This page collects the calculated electron mean free path at 300 K, product of resistivity and mean free path and density of 9 crystals that contain sulfur, obtained with PBEsol in the unnamed code.

```
crystal          electron mean free path at 300 K (nm)  resistivity × mean free path (×10⁻¹⁶ Ω m²)  density (g/cm³)
TaMoCS (P3m1)                                        3                                      10.047           10.595
LuS (rock salt)                                      4                                       9.172            9.205
NbS (NiAs type)                                      2                                       7.727            6.857
NbS (WC type)                                        5                                       7.899            6.841
ZrS (NiAs type)                                      9                                      18.188            5.986
ZrS (P4/nmm)                                         3                                       8.444            5.921
LaS (rock salt)                                      8                                      10.970            5.803
YS (rock salt)                                       5                                       9.696            4.936
TiS (NiAs type)                                      5                                      14.802            4.651
```

ZrS (NiAs type) tops the table in electron mean free path at 300 K with 9 nm, while NbS (NiAs type) is at the bottom with 2 nm. Where the electron mean free path at 300 K is longer, the product of resistivity and mean free path is usually larger too. One exception is NbS (WC type) compared with TaMoCS: a longer electron mean free path at 300 K (5 nm against 3 nm), but a smaller product of resistivity and mean free path (7.899 ×10⁻¹⁶ Ω m² against 10.047 ×10⁻¹⁶ Ω m²).